The elastic constant C11, mean nearest-neighbour distance and Young's modulus of crystals with the spinel structure that contain oxygen as calculated

Calculations with rigid-ion Morse in LAMMPS supply the elastic constant C11, mean nearest-neighbour distance and Young's modulus of 7 crystals with the spinel structure that contain oxygen, and the table collects the results. Mean atomic mass is included for comparison, but it comes from the formula and not from the calculations.

\begin{tabular}{lrrrr}
\hline
crystal & C11 (GPa) & mean nearest-neighbour distance (Å) & mean atomic mass (u) & Young's modulus (GPa) \\
\hline
Mg2SnO4 & 173 & 1.98 & 33.0 & 132.53 \\
Sc2ZnO4 & 252 & 2.05 & 31.3 & 197.58 \\
Mn2SiO4 & 261 & 1.80 & 28.9 & 205.52 \\
MgAl2O4 & 268 & 1.92 & 20.3 & 213.03 \\
Al2NiO4 & 284 & 1.92 & 25.2 & 220.97 \\
ZnAl2O4 & 293 & 1.91 & 26.2 & 232.16 \\
Mg2SiO4 & 298 & 1.77 & 20.1 & 250.90 \\
\hline
\end{tabular}

If the table is sorted by Young's modulus, it is at the same time sorted by elastic constant C11, and this holds for every crystal. The Young's modulus ranges from 132.53 GPa for Mg2SnO4 up to 250.90 GPa for Mg2SiO4, so these two crystals mark the lowest and the highest Young's modulus in the table.